A table of density of states near the Fermi level, formation energy and volume per atom for crystals of two elements

Calculations with AM05, performed in VASP 6.6.1, yield the density of states near the Fermi level, formation energy and volume per atom of the 7 crystals of two elements listed below. A note on the mass column. No calculation is needed for it. It comes from the chemical formula alone.

```json
[
  {"crystal": "Ga4In", "structure": "P4/nbm", "DOS within 0.2 eV of the Fermi level (states/eV per atom)": 0.378, "formation energy (eV/atom)": 0.06, "mean atomic mass (u)": 78.7, "volume per atom (Å³)": 20.2},
  {"crystal": "Pt7Sb", "structure": "Fm-3m", "DOS within 0.2 eV of the Fermi level (states/eV per atom)": 1.081, "formation energy (eV/atom)": -0.12, "mean atomic mass (u)": 185.9, "volume per atom (Å³)": 15.5},
  {"crystal": "TaRe2", "structure": "CdI2 type", "DOS within 0.2 eV of the Fermi level (states/eV per atom)": 0.758, "formation energy (eV/atom)": -0.04, "mean atomic mass (u)": 184.5, "volume per atom (Å³)": 15.4},
  {"crystal": "CuPt7", "structure": "Fm-3m", "DOS within 0.2 eV of the Fermi level (states/eV per atom)": 1.163, "formation energy (eV/atom)": -0.08, "mean atomic mass (u)": 178.6, "volume per atom (Å³)": 14.5},
  {"crystal": "FeRu", "structure": "CsCl type", "DOS within 0.2 eV of the Fermi level (states/eV per atom)": 1.315, "formation energy (eV/atom)": 0.23, "mean atomic mass (u)": 78.5, "volume per atom (Å³)": 12.3},
  {"crystal": "FeRu", "structure": "P4/nmm", "DOS within 0.2 eV of the Fermi level (states/eV per atom)": 1.056, "formation energy (eV/atom)": 0.11, "mean atomic mass (u)": 78.5, "volume per atom (Å³)": 12.0},
  {"crystal": "NiCu", "structure": "CsCl type", "DOS within 0.2 eV of the Fermi level (states/eV per atom)": 1.576, "formation energy (eV/atom)": 0.08, "mean atomic mass (u)": 61.1, "volume per atom (Å³)": 10.8}
]
```

The density of states near the Fermi level and the volume per atom tend to move in opposite directions in this table. A crystal with a higher density of states near the Fermi level will most often have a smaller volume per atom. A few may break the pattern. The trend does not hold for every pair. Compare CuPt7 with FeRu (P4/nmm). The density of states near the Fermi level of CuPt7 is 1.163 states/eV per atom, that of FeRu (P4/nmm) is 1.056 states/eV per atom. But the volume per atom of CuPt7 is larger, at 14.5 Å³ against 12.0 Å³. In this set, NiCu has the highest density of states near the Fermi level: 1.576 states/eV per atom. Ga4In lies at the other end, with 0.378 states/eV per atom.